### Computed values for crystals that contain manganese: net spin moment per atom and band gap on the k-point mesh

This table gives calculated values of the net spin moment per atom and band gap on the k-point mesh for 10 crystals that contain manganese. The calculations were carried out with r2SCAN in VASP 6.6.1. All structures had first been relaxed using PBE+U, and these calculations start from the relaxed geometries. A gap below 0.1 eV counts as zero.

| crystal | net moment per atom (μB) | gap on the k-point mesh (eV) |
|---|---|---|
| NaMnW2O8 (P2/c) | 0.00 | 0.8 |
| Sr3MnRu2O9 (P6_3mc) | 0.00 | 0.6 |
| MnFe2Ag6O6 (C2/c) | 0.00 | 0.4 |
| LiMnPO4 (Pnma) | 0.00 | 3.6 |
| MnAlW2O8 (Pc) | 0.00 | 0.5 |
| VMnCoO4 (C2/m) | 0.29 | 0.6 |
| SrLaMn3O7 (P2_1) | 0.33 | 0.6 |
| Mn2Cr2Sb2O9 (P-3c1) | 0.94 | 0.0 |
| Ba2YMn4O8 (Cmmm) | 1.19 | 0.0 |
| Mn3O4F2 (Pnnm) | 1.22 | 0.0 |

A larger net spin moment per atom usually goes together with a smaller band gap on the k-point mesh in this table. The comparison of VMnCoO4 with MnFe2Ag6O6 runs against this pattern. Although VMnCoO4 has a larger net spin moment per atom (0.29 μB versus 0.00 μB), its band gap on the k-point mesh of 0.6 eV is larger than that of MnFe2Ag6O6 (0.4 eV).